**Exercise: band gap and mean nearest-neighbour distance of films that contain sodium**

Below are 15 films that contain sodium. Their band gap and mean nearest-neighbour distance were computed at the PBE level with GPAW 26.7.0.

\begin{tabular}{lrrrr}
\hline
crystal & crystal structure & film & band gap (eV) & mean nearest-neighbour distance (Å) \\
\hline
CsNaF2(11-20) & R-3m & 3.8 Å & 4.68 & 2.36 \\
NaCl(110) & rock salt & 10.1 Å & 4.25 & 2.77 \\
NaC(110) & I4\_1/acd & 12.0 Å & 3.23 & 1.91 \\
Na4AgCl5(100) & Immm & 8.0 Å & 2.51 & 2.68 \\
NaGaSe2(101) & I4/mcm & 9.9 Å & 1.92 & 2.54 \\
NaLiAl2S4(11-20) & P3m1 & 5.8 Å & 1.92 & 2.30 \\
NaBiS2(11-20) & R-3m & 8.1 Å & 1.87 & 2.63 \\
CsNa2BO3(100) & Pmmn & 5.9 Å & 1.63 & 1.85 \\
NaMnF4(001) & P2\_1/c & 11.2 Å & 1.53 & 1.93 \\
KNa2AuO2(001) & Pnnm & 5.9 Å & 0.94 & 2.23 \\
NaSrP(10-10) & P-62m & 6.7 Å & 0.36 & 2.90 \\
NaBi(110) & P4/mmm & 4.9 Å & 0.00 & 3.23 \\
NaMo3Se3(0001) & P6\_3/m & 6.8 Å & 0.00 & 2.63 \\
NaCrSe2(11-20) & R-3m & 5.7 Å & 0.00 & 2.59 \\
Na2Mn3Al5Ge5(100) & – & 10 Å, Na at the surface & 0.00 & 2.59 \\
\hline
\end{tabular}

Plotting the mean nearest-neighbour distance against the band gap would give a scattered picture. In this table the two show no clear connection. Of all the crystals, NaBi(110) has the largest mean nearest-neighbour distance, with 3.23 Å. At the other end stands CsNa2BO3(100), with 1.85 Å.